# Point defects in crystals that contain zinc: computed change in volume per atom, distance to the site's neighbours and maximum gap near the Fermi level

The table below gives the change in volume per atom, distance to the site's neighbours and maximum gap near the Fermi level of 14 point defects in crystals that contain zinc, all calculated with PBEsol in the unnamed plane-wave code.

<table>
<tr><th>crystal</th><th>crystal structure</th><th>defect</th><th>change in volume (%)</th><th>mean distance to neighbours (Å)</th><th>max. gap near the Fermi level (eV)</th></tr>
<tr><td>ZnS</td><td>zinc blende</td><td>B-doped, cell of 54 atoms</td><td>−1.15</td><td>1.9915</td><td>1.95</td></tr>
<tr><td>InGaZnO4</td><td>R3m</td><td>Se-doped, cell of 28 atoms</td><td>0.55</td><td>2.1472</td><td>1.54</td></tr>
<tr><td>ZnSnO3</td><td>R-3</td><td>12.5% Ta</td><td>0.83</td><td>2.0082</td><td>1.54</td></tr>
<tr><td>MgZnO2</td><td>P4/mmm</td><td>Al-doped, cell of 32 atoms</td><td>1.24</td><td>1.9877</td><td>1.44</td></tr>
<tr><td>ZnAlNO</td><td>Pca2_1</td><td>As-doped, cell of 32 atoms</td><td>5.02</td><td>2.2969</td><td>1.41</td></tr>
<tr><td>MgZn2O3</td><td>Pmm2</td><td>La-doped, cell of 48 atoms</td><td>3.05</td><td>2.2551</td><td>1.22</td></tr>
<tr><td>Zn5Se2S3</td><td>R3m</td><td>Cl-doped, cell of 30 atoms</td><td>2.54</td><td>2.5595</td><td>1.20</td></tr>
<tr><td>MgZn4O5</td><td>I4/mmm</td><td>Ga-doped, cell of 50 atoms</td><td>0.96</td><td>2.0358</td><td>1.10</td></tr>
<tr><td>ZnGaNO</td><td>Pca2_1</td><td>Se-doped, cell of 32 atoms</td><td>5.53</td><td>2.3715</td><td>1.07</td></tr>
<tr><td>ZnSe</td><td>wurtzite</td><td>Pb-doped, cell of 36 atoms</td><td>3.19</td><td>2.8490</td><td>0.77</td></tr>
<tr><td>Zn2CdTe3</td><td>P6_3mc</td><td>Cu-doped, cell of 36 atoms</td><td>−1.05</td><td>2.5674</td><td>0.70</td></tr>
<tr><td>Zn2Cd5Se6S</td><td>R3m</td><td>20% Li</td><td>−2.37</td><td>2.5650</td><td>0.59</td></tr>
<tr><td>NaZnAs</td><td>P4/nmm</td><td>Cu-doped, cell of 24 atoms</td><td>−1.46</td><td>2.5385</td><td>0.31</td></tr>
<tr><td>ZnCdTeSe</td><td>Cm</td><td>16.7% Al</td><td>1.67</td><td>2.6003</td><td>0.21</td></tr>
</table>

The maximum gap near the Fermi level and the distance to the site's neighbours mostly run opposite: where the maximum gap near the Fermi level is larger, the distance to the site's neighbours tends to be smaller. Not every pair follows the tendency. As-doped ZnAlNO has a larger maximum gap near the Fermi level than Ga-doped MgZn4O5 (1.41 eV against 1.10 eV), yet its distance to the site's neighbours of 2.2969 Å is larger than the 2.0358 Å of Ga-doped MgZn4O5. The mean distance to the site's neighbours is 2.6435 Å for the 4 crystals that contain selenium and 2.2200 Å for the remainder.